For 8 crystals of space group P-6m2 that contain oxygen, the mean nearest-neighbour distance, band gap and density were computed with r2SCAN+D3(BJ)-ATM, using the unnamed plane-wave code. The results are given in the table. Unlike the other columns, the mean atomic mass follows from the chemical formula and needs no calculation.

```
crystal	mean nearest-neighbour distance (Å)	band gap (eV)	mean atomic mass (u)	density (g/cm³)
NbWO4	2.05	0.0	56.8	7.9
Sc2CdSnO6	2.04	0.0	41.7	5.3
ZnIn2SnO6	2.03	0.0	51.0	6.7
WMoO4	2.03	0.5	57.3	8.3
MgIn2SnO6	2.02	0.4	46.9	6.2
In2CuSnO6	2.00	0.0	50.8	6.8
KCaCO3F	1.76	5.0	22.6	2.7
HfSiO4	1.69	5.3	45.1	3.3
```

Crystals with a larger mean nearest-neighbour distance mostly have a smaller band gap, though this is a tendency and not a strict rule. WMoO4 and In2CuSnO6 go against this trend. WMoO4 has the larger mean nearest-neighbour distance of the two (2.03 Å against 2.00 Å), yet its band gap (0.5 eV) is larger than that of In2CuSnO6 (0.0 eV).